## Crystals with the half-Heusler structure: density, elastic constant C12, band gap and elastic constant C11

The table lists the density, elastic constant C12, band gap and elastic constant C11 of 19 crystals with the half-Heusler structure, calculated with r2SCAN in GPAW.

```
crystal,density (g/cm³),C12 (GPa),band gap (eV),C11 (GPa)
NbFeP,7.0,139.22,0.72,377
NbFeSb,8.6,97.67,0.75,339
ZrCoP,6.6,108.77,1.45,319
HfNiSi,9.2,101.90,0.85,298
TiNiGe,6.7,108.04,0.76,271
ScNiP,4.9,89.71,0.69,241
TiRuTe,8.1,117.08,1.02,240
ScNiSb,6.7,60.38,0.36,219
YNiSb,7.1,44.86,0.41,206
HfPdSn,10.6,101.81,0.48,205
ScNiBi,8.7,54.74,0.27,190
YPtSb,9.4,72.34,0.51,176
ScPdSb,7.1,82.39,0.34,160
AlGaCu,5.7,78.68,0.00,156
YPdSb,7.4,66.56,0.29,154
YPdBi,9.0,60.91,0.21,140
LiZnSb,5.1,30.69,1.24,80
LiMgAl,1.6,27.28,0.00,45
LiMgCd,3.5,25.20,0.00,28
```

The elastic constant C11 and the elastic constant C12 tend to rise together. Compare NbFeSb with TiRuTe: the elastic constant C11 is 339 GPa and 240 GPa, so NbFeSb has the higher elastic constant C11. The elastic constant C12 of NbFeSb (97.67 GPa) is nevertheless lower than that of TiRuTe (117.08 GPa). ScNiSb and ScPdSb deviate too: the higher elastic constant C11 belongs to ScNiSb (219 GPa, against 160 GPa for ScPdSb), but so does the lower elastic constant C12 (60.38 GPa, against 82.39 GPa).